For 10 crystals that contain magnesium, the table gives the density, formation energy and mean nearest-neighbour distance, all calculated in UPET at the PET-OMat-S level.

| crystal | density (g/cm³) | formation energy (eV/atom) | mean nearest-neighbour distance (Å) |
|---|---|---|---|
| Mg5Al3 (C2) | 2.1 | 0.030 | 3.0123 |
| Mg2Sc (I4_1/amd) | 2.3 | 0.001 | 3.0751 |
| LiMg14Hf (Amm2) | 2.4 | 0.054 | 3.1031 |
| Mg4As2Se (P-6m2) | 2.8 | -0.611 | 2.5605 |
| MgSiN2 (R3m) | 3.0 | -0.880 | 1.7962 |
| MgCdS2 (Cm) | 3.4 | -1.033 | 2.4918 |
| Mg2CdSn (F-43m) | 4.9 | -0.031 | 3.1390 |
| Mg3ZnTe4 (R-3m) | 5.2 | -0.640 | 2.9571 |
| MgSb2 (Amm2) | 5.5 | -0.014 | 3.0562 |
| MgPd5P (P4/mmm) | 9.0 | -0.598 | 2.5296 |

Crystals with a larger mean nearest-neighbour distance tend to have a higher formation energy as well. Mg2CdSn doesn't follow this tendency: its mean nearest-neighbour distance is larger than that of Mg5Al3 (3.1390 Å against 3.0123 Å), yet its formation energy is lower (-0.031 eV/atom against 0.030 eV/atom). Mg2CdSn comes out on top for mean nearest-neighbour distance with 3.1390 Å, while MgSiN2 sits at the bottom with 1.7962 Å. MgCdS2 and MgPd5P have nearly the same mean nearest-neighbour distance (2.4918 Å and 2.5296 Å), but clearly different values of formation energy: -1.033 eV/atom and -0.598 eV/atom.